Computed minimum optical phonon frequency, basal-plane product of resistivity and mean free path and mean nearest-neighbour distance of crystals that contain hafnium

The table lists the minimum optical phonon frequency, basal-plane product of resistivity and mean free path and mean nearest-neighbour distance of 7 crystals that contain hafnium, calculated at the PBE level with VASP.

```
crystal  structure  min. optical phonon at Γ (cm⁻¹)  basal-plane product of resistivity and mean free path (×10⁻¹⁶ Ω m²)  mean nearest-neighbour distance (Å)
HfH2        I4/mmm                           1033.0                                                                 19.4                                2.048
HfTi2C3     I4/mmm                            174.8                                                                 32.2                                2.155
HfMoCN        P3m1                            135.2                                                                 11.5                                2.202
HfTiCN        P3m1                            188.3                                                                 19.5                                2.238
Zr2HfN3     I4/mmm                            139.9                                                                  7.1                                2.257
ZrHfN2      P4/mmm                            171.4                                                                  6.6                                2.281
HfTiB2        R-3m                            209.0                                                                  8.2                                2.313
```

With some exceptions, the crystals with a larger mean nearest-neighbour distance show a smaller basal-plane product of resistivity and mean free path. One departure from the trend concerns HfTi2C3 and HfH2: the mean nearest-neighbour distance of HfTi2C3 is larger (2.155 Å versus 2.048 Å), yet its basal-plane product of resistivity and mean free path (32.2 ×10⁻¹⁶ Ω m²) is larger than that of HfH2 (19.4 ×10⁻¹⁶ Ω m²). The basal-plane product of resistivity and mean free path ranges from 6.6 ×10⁻¹⁶ Ω m² for ZrHfN2 to 32.2 ×10⁻¹⁶ Ω m² for HfTi2C3. The 3 crystals that contain carbon have a mean basal-plane product of resistivity and mean free path of 21.1 ×10⁻¹⁶ Ω m², compared with 10.3 ×10⁻¹⁶ Ω m² for the remaining entries.